## Computed densities of states near the Fermi level for crystals of four elements

These are calculated values, not measured ones: densities of states near the Fermi level for 9 crystals of four elements, computed with PBE using FLEUR. These runs start from structures that had already been relaxed with PBEsol. Unlike the other columns, the mean atomic mass comes from the formula, not from the calculations.

| crystal | DOS within 0.2 eV of the Fermi level (states/eV per atom) | mean atomic mass (u) |
|---|---|---|
| RuMoCN (P-6m2) | 0.69 | 55.8 |
| TaNbCN (P3m1) | 0.60 | 75.0 |
| NiPd2RuSi2 (P3m1) | 0.51 | 71.5 |
| In2Ni2SnSb (P-4m2) | 0.44 | 97.9 |
| In2Ag2Au3Bi3 (C2/m) | 0.43 | 166.3 |
| HfTaNbN3 (P3m1) | 0.38 | 82.4 |
| ScAlIn2O6 (P4/mmm) | 0.33 | 39.8 |
| Sr2MnFeO6 (P4/mmm) | 0.21 | 38.2 |
| Cs2AgAsBr6 (P4/mmm) | 0.13 | 92.8 |

Sorting by mean atomic mass does not put the density of states near the Fermi level in any recognizable order. RuMoCN has the highest density of states near the Fermi level in the table at 0.69 states/eV per atom, and Cs2AgAsBr6 the lowest density of states near the Fermi level at 0.13 states/eV per atom. Not all of these crystals are necessarily possible to make, and calculations like these cannot decide that. Some exist only on paper.